**Calculated band gap and mean nearest-neighbour distance of sheets that contain indium**

Calculated band gap and mean nearest-neighbour distance are given below for 13 sheets that contain indium. All values were obtained with PBEsol using GPAW.

| crystal | band gap (eV) | mean nearest-neighbour distance (Å) |
|---|---|---|
| In2GeTe4 | 0.0 | 2.8775 |
| Sc2In2Te5Se | 0.2 | 2.8052 |
| In2Sb4Te3Se6 | 0.3 | 2.7965 |
| In4Se5S | 0.4 | 2.6759 |
| ScInSb2Se6 | 0.6 | 2.6941 |
| In2SbCl | 1.0 | 2.8283 |
| In2Te5 | 1.1 | 2.8009 |
| Al5InTeSe3S2 | 1.6 | 2.4256 |
| Ga2In6TeSe6S | 1.6 | 2.5584 |
| In3Se2S | 1.8 | 2.5756 |
| AlInS2 | 1.9 | 2.4178 |
| Al3GaIn2Se4S2 | 2.0 | 2.4195 |
| GaIn5S6 | 2.0 | 2.4560 |

The mean nearest-neighbour distance is largest for In2GeTe4, at 2.8775 Å, and smallest for AlInS2, at 2.4178 Å. Where the mean nearest-neighbour distance is larger, the band gap is usually smaller, although the relation is not strict. In2SbCl and In2Sb4Te3Se6 run against this trend. The mean nearest-neighbour distance of In2SbCl is larger (2.8283 Å versus 2.7965 Å), while its band gap is larger (1.0 eV versus 0.3 eV). The mean nearest-neighbour distance of Sc2In2Te5Se, 2.8052 Å, is close to that of In2Te5, 2.8009 Å. Their band gap, however, is quite different, at 0.2 eV and 1.1 eV.